### Crystals of three elements and their calculated effective hole mass, band gap and mean nearest-neighbour distance

Collected here are the effective hole mass, band gap and mean nearest-neighbour distance of 11 crystals of three elements. None of the values is taken from experiment, since each was obtained in an r2SCAN-L calculation with VASP.

| crystal | structure | hole mass (mₑ) | band gap (eV) | mean nearest-neighbour distance (Å) |
|---|---|---|---|---|
| CaZnO2 | P-4m2 | 3.5 | 1.4 | 2.0755 |
| SnSiO4 | P6_3 | 3.1 | 3.3 | 1.6681 |
| AsNO | I2_12_12_1 | 2.2 | 2.3 | 1.7587 |
| In2Ge2O7 | C2/m | 1.3 | 2.2 | 1.8238 |
| CsYSe2 | R-3m | 0.5 | 2.1 | 3.0647 |
| HfGaAu | half-Heusler | 0.5 | 0.6 | 2.6992 |
| CsScSe2 | R-3m | 0.4 | 1.5 | 2.9483 |
| ZrPtGe | half-Heusler | 0.4 | 1.2 | 2.6819 |
| B2SbAs | Cm | 0.3 | 0.7 | 2.1292 |
| MgHgTe2 | I-42d | 0.3 | 1.1 | 2.8038 |
| NbInPt | half-Heusler | 0.2 | 0.5 | 2.7134 |

As a rule, though not without exceptions, the crystals with a larger band gap are also those with a larger effective hole mass. One pair that departs from this trend is In2Ge2O7 and CaZnO2. Although the band gap of In2Ge2O7 is larger (2.2 eV compared with 1.4 eV), its effective hole mass of 1.3 mₑ is smaller than the 3.5 mₑ found for CaZnO2.

The effective hole mass of CaZnO2, 3.5 mₑ, is the largest in the set, whereas that of NbInPt, 0.2 mₑ, is the smallest. If only the 4 crystals that contain oxygen are considered, the average effective hole mass is 2.5 mₑ, whereas the other crystals give an average of 0.4 mₑ.